## Films that contain aluminium compared by mean nearest-neighbour distance and surface energy

This table covers 12 films that contain aluminium. Its columns give the mean nearest-neighbour distance and surface energy, computed with PET-OMat-S using UPET.

```
crystal           crystal structure    film  mean nearest-neighbour distance (Å)  surface energy (J/m²)
AlNiCu(010)                      Cm   6.8 Å                                2.442                    1.8
AlCuAg2(010)                     Cm   5.9 Å                                2.540                    1.1
Sc3AlN4(11-20)                 R-3m   4.7 Å                                2.072                    2.8
AlN(110)                  rock salt   8.6 Å                                1.949                    3.1
CaAl2SiPb(11-20)               P3m1   4.3 Å                                2.659                    0.6
MgAl2Cu(001)                   Cmcm  14.1 Å                                2.540                    1.4
AlGa2As3(100)                  Imm2  10.1 Å                                2.470                    0.6
ScAlGaN3(11-20)                P3m1   4.6 Å                                1.980                    2.4
PrAl3Cu(100)                   I4mm   4.2 Å                                2.595                    1.3
AlCo(10-10)                    R-3m   4.6 Å                                2.364                    1.6
Al3AsPN(11-20)                 P3m1   5.5 Å                                2.121                    0.5
GaAl3N4(11-20)                 P3m1   4.7 Å                                1.844                    2.2
```

Put the surface energy next to the mean nearest-neighbour distance. Where the surface energy is higher, the mean nearest-neighbour distance is mostly smaller. Not every pair follows this. For MgAl2Cu(001), the surface energy is 1.4 J/m², above the 0.5 J/m² of Al3AsPN(11-20). But the mean nearest-neighbour distance of MgAl2Cu(001) is 2.540 Å, which is larger than the 2.121 Å of Al3AsPN(11-20).